Crystals that contain oxygen compared by effective electron mass, band gap and formation energy

This entry collects the effective electron mass, band gap and formation energy of 9 crystals that contain oxygen. All values come from PBE calculations run in GPAW 26.7.0.

```
crystal             structure  electron mass (mₑ)  band gap (eV)  formation energy (eV/atom)
Zn4GeSn3O12                Cm               0.295            1.6                      -1.373
Na2BiSbO6                  R3               0.426            1.6                      -1.393
ScInCu2O4                P312               0.612            1.2                      -1.716
Al2CuAgO4               P-6m2               0.649            1.0                      -1.971
HfGe2SnO8               I-4m2               0.283            2.1                      -2.003
NbAsO4                   Pnna               1.078            2.4                      -2.016
HfGeO4                   Pnc2               0.494            2.9                      -2.467
ZrHfTi2O8                  P2               0.766            2.8                      -3.224
SrZrO3       cubic perovskite               0.510            3.3                      -3.262
```

On the whole, the band gap runs against the formation energy. Where the formation energy is higher, the band gap is usually smaller. Compare Zn4GeSn3O12 with Al2CuAgO4. The former has the higher formation energy, -1.373 eV/atom against -1.971 eV/atom, but its band gap is larger, 1.6 eV against 1.0 eV.

As is usual for PBE, the calculated band gaps are expected to be smaller than measured ones.